Crystals of space group P-62m and their lattice parameter a and density

We calculated lattice parameter a and density for 6 crystals of space group P-62m with GFN1-xTB, using tblite 0.8.0, and put the results in the table below. The mean atomic mass is fixed by the formula alone and isn't an output of the calculations.

| crystal | a (Å) | mean atomic mass (u) | density (g/cm³) |
|---|---|---|---|
| AlB5N6 | 4.55 | 13.76 | 2.23 |
| B6P5N | 5.40 | 19.48 | 2.09 |
| B6SbN5 | 4.73 | 21.39 | 3.48 |
| ScB5P6 | 5.89 | 23.74 | 2.56 |
| TiO | 4.91 | 31.93 | 5.26 |
| Ge5Sn | 7.18 | 80.31 | 5.26 |

There's a general trend here: the higher the mean atomic mass, the larger the lattice parameter a, more or less. It doesn't hold for B6SbN5 compared with B6P5N. Its mean atomic mass is higher (21.39 u against 19.48 u), yet its lattice parameter a, at 4.73 Å, is smaller than that of B6P5N, at 5.40 Å. The range of lattice parameter a runs from 4.55 Å for AlB5N6 up to 7.18 Å for Ge5Sn. The 3 crystals that contain nitrogen have a mean lattice parameter a of 4.89 Å, the rest 5.99 Å.